Results for crystals of space group Pmmm: mean nearest-neighbour distance and longitudinal speed of sound

The following values are calculated, not measured: mean nearest-neighbour distance and longitudinal speed of sound for 13 crystals of space group Pmmm, obtained with MACE-MPA-0 in MACE.

| crystal | mean nearest-neighbour distance (Å) | longitudinal speed of sound (km/s) |
|---|---|---|
| MnCoNiPt | 2.63 | 5.34 |
| MnFe2Ni7Ru2 | 2.52 | 6.18 |
| NbAlCoPt | 2.62 | 5.19 |
| Ni2RuMo | 2.57 | 6.19 |
| TiMnGa2 | 2.70 | 5.28 |
| ZrHfTiGeO8 | 1.98 | 7.33 |
| ThLaZn4 | 2.85 | 3.38 |
| Hf2GaPt | 2.91 | 3.78 |
| SiGeSnPbO8 | 1.93 | 6.56 |
| CaMgSnPBr3 | 2.87 | 3.88 |
| CoCu2Ag | 2.56 | 4.18 |
| ScNbGa2 | 2.85 | 5.35 |
| Re3MoO12 | 1.89 | 7.43 |

The largest mean nearest-neighbour distance in the table belongs to Hf2GaPt (2.91 Å), and the smallest to Re3MoO12 (1.89 Å). As a rule, though not without exceptions, a larger mean nearest-neighbour distance goes together with a lower longitudinal speed of sound in this table. Compare ScNbGa2 with CoCu2Ag. The mean nearest-neighbour distance is 2.85 Å for ScNbGa2 and 2.56 Å for CoCu2Ag, so it is larger for ScNbGa2, yet the longitudinal speed of sound of ScNbGa2, 5.35 km/s, is higher than the 4.18 km/s of CoCu2Ag. MnFe2Ni7Ru2 and CoCu2Ag have nearly the same mean nearest-neighbour distance (2.52 Å and 2.56 Å), but clearly different longitudinal speeds of sound (6.18 km/s and 4.18 km/s).